## Computed change in volume per atom, distance to the site's neighbours and gap between filled and empty levels for point defects in crystals that contain lanthanum

For 17 point defects in crystals that contain lanthanum, the change in volume per atom, distance to the site's neighbours and gap between filled and empty levels were calculated with r2SCAN in the unnamed code and are given in the table.

```json
[
  {"crystal": "RbLaS2", "crystal structure": "R-3m", "defect": "Lu-doped, cell of 28 atoms", "change in volume (%)": -2.187, "mean distance to neighbours (Å)": 2.7562, "gap between filled and empty levels (eV)": 2.934},
  {"crystal": "LaGaO3", "crystal structure": "R-3c", "defect": "Al-doped, cell of 40 atoms", "change in volume (%)": -0.945, "mean distance to neighbours (Å)": 1.9168, "gap between filled and empty levels (eV)": 4.707},
  {"crystal": "BaLaAlS4", "crystal structure": "P2_1/m", "defect": "Gd-doped, cell of 28 atoms", "change in volume (%)": -0.804, "mean distance to neighbours (Å)": 2.8471, "gap between filled and empty levels (eV)": 2.191},
  {"crystal": "La3SbO3", "crystal structure": "C2/m", "defect": "16.7% Ge", "change in volume (%)": -0.324, "mean distance to neighbours (Å)": 3.7944, "gap between filled and empty levels (eV)": 0.000},
  {"crystal": "LaTaO4", "crystal structure": "Cmc2_1", "defect": "Sn-doped, cell of 24 atoms", "change in volume (%)": -0.119, "mean distance to neighbours (Å)": 2.0497, "gap between filled and empty levels (eV)": 0.807},
  {"crystal": "La2O3", "crystal structure": "P-3m1", "defect": "H-doped, cell of 45 atoms", "change in volume (%)": -0.049, "mean distance to neighbours (Å)": 2.4461, "gap between filled and empty levels (eV)": 0.000},
  {"crystal": "La2MgMnO6", "crystal structure": "R-3", "defect": "Cu-doped, cell of 40 atoms", "change in volume (%)": -0.035, "mean distance to neighbours (Å)": 2.0283, "gap between filled and empty levels (eV)": 0.000},
  {"crystal": "LaNbO4", "crystal structure": "I4_1/a", "defect": "Ta-doped, cell of 48 atoms", "change in volume (%)": 0.003, "mean distance to neighbours (Å)": 1.8687, "gap between filled and empty levels (eV)": 4.678},
  {"crystal": "Ba2LaNbO6", "crystal structure": "C2/m", "defect": "25% Sn", "change in volume (%)": 0.530, "mean distance to neighbours (Å)": 2.0715, "gap between filled and empty levels (eV)": 0.000},
  {"crystal": "CaLa2S4", "crystal structure": "I-42d", "defect": "Se-doped, cell of 28 atoms", "change in volume (%)": 0.837, "mean distance to neighbours (Å)": 3.1655, "gap between filled and empty levels (eV)": 2.458},
  {"crystal": "Na2La2Si3O10", "crystal structure": "I4/mmm", "defect": "5% F", "change in volume (%)": 0.878, "mean distance to neighbours (Å)": 1.7608, "gap between filled and empty levels (eV)": 0.000},
  {"crystal": "LaVO4", "crystal structure": "I4_1/amd", "defect": "12.5% W", "change in volume (%)": 0.947, "mean distance to neighbours (Å)": 1.7758, "gap between filled and empty levels (eV)": 0.000},
  {"crystal": "LaYGeO5", "crystal structure": "Pc", "defect": "N-doped, cell of 32 atoms", "change in volume (%)": 1.276, "mean distance to neighbours (Å)": 1.7908, "gap between filled and empty levels (eV)": 1.772},
  {"crystal": "LaClO", "crystal structure": "P4/nmm", "defect": "I-doped, cell of 48 atoms", "change in volume (%)": 1.849, "mean distance to neighbours (Å)": 3.5943, "gap between filled and empty levels (eV)": 4.411},
  {"crystal": "LaBi2IO4", "crystal structure": "P4/mmm", "defect": "Mg-doped, cell of 32 atoms", "change in volume (%)": 1.952, "mean distance to neighbours (Å)": 2.0754, "gap between filled and empty levels (eV)": 0.000},
  {"crystal": "LiLaTi2O6", "crystal structure": "Pmm2", "defect": "Hf-doped, cell of 40 atoms", "change in volume (%)": 2.065, "mean distance to neighbours (Å)": 2.0502, "gap between filled and empty levels (eV)": 2.668},
  {"crystal": "LaYO3", "crystal structure": "P-3m1", "defect": "Ba-doped, cell of 30 atoms", "change in volume (%)": 2.807, "mean distance to neighbours (Å)": 2.7654, "gap between filled and empty levels (eV)": 0.000}
]
```

The distance to the site's neighbours ranges from 1.7608 Å for Na2La2Si3O10 with 5% F to 3.7944 Å for La3SbO3 with 16.7% Ge. Within this table, the distance to the site's neighbours cannot be read from the change in volume per atom. Crystals that contain sulfur, 3 in number, have a mean distance to the site's neighbours of 2.9229 Å, while the rest average 2.2849 Å.